Table contents: mean nearest-neighbour distance, effective hole mass, effective electron mass and minimum direct gap of 10 crystals that contain nitrogen, from PBE calculations performed with VASP.

```
crystal	structure	mean nearest-neighbour distance (Å)	hole mass (mₑ)	electron mass (mₑ)	minimum direct gap (eV)
Si2GeSn3N8	C2	1.82	1.6	0.195	1.0
Al7BN8	P3m1	1.83	0.9	0.356	3.9
Al5In2BN8	P3m1	1.86	0.7	0.286	0.9
AlGa7N8	Cm	1.95	0.4	0.178	2.0
Ga3InN4	Amm2	1.99	0.2	0.085	0.6
Ca3Al2N4	C2/c	2.10	0.8	1.299	2.5
La3Si2N3O4	I-4m2	2.10	1.1	0.525	1.9
ScIn3N4	Cm	2.15	0.3	0.122	0.7
Sc3AlInN5	Cm	2.18	0.6	0.459	1.5
YScIn2N4	Fmmm	2.32	0.5	0.187	1.3
```

Al7BN8 has the largest minimum direct gap in the table (3.9 eV), and Ga3InN4 has the smallest minimum direct gap (0.6 eV). In most cases the effective electron mass is larger where the minimum direct gap is larger. Compared with Al5In2BN8, AlGa7N8 has a larger minimum direct gap (2.0 eV against 0.9 eV), while its effective electron mass is smaller (0.178 mₑ against 0.286 mₑ). Averaged over the 5 crystals that contain indium, the minimum direct gap is 1.0 eV. The other crystals average 2.3 eV.